### Effective electron mass and band gap across a set of crystals that contain zirconium

We calculated the effective electron mass and band gap of 6 crystals that contain zirconium with PBEsol, using FLEUR. The results are shown in the table below. The mean atomic mass is given for reference. It follows from the formula and is not something the calculations produce.

| crystal | structure | electron mass (mₑ) | band gap (eV) | mean atomic mass (u) |
|---|---|---|---|---|
| CaZrO3 | cubic perovskite | 0.499 | 3.286 | 36 |
| Sr2ZrTiO6 | P4/mmm | 0.635 | 1.829 | 41 |
| ZrPCl | P-4m2 | 0.205 | 0.419 | 53 |
| BaZrO3 | I4/mcm | 0.502 | 3.218 | 55 |
| Ba2ZrHfO6 | Fm-3m | 0.476 | 3.352 | 64 |
| ZrHfPb2O6 | I4/m | 0.295 | 2.070 | 78 |

Sorting the crystals by band gap does not bring any order into the effective electron mass. In this table, the two properties are not clearly related. The band gap spans a range from 0.419 eV for ZrPCl up to 3.352 eV for Ba2ZrHfO6. These are the smallest and largest values in the table.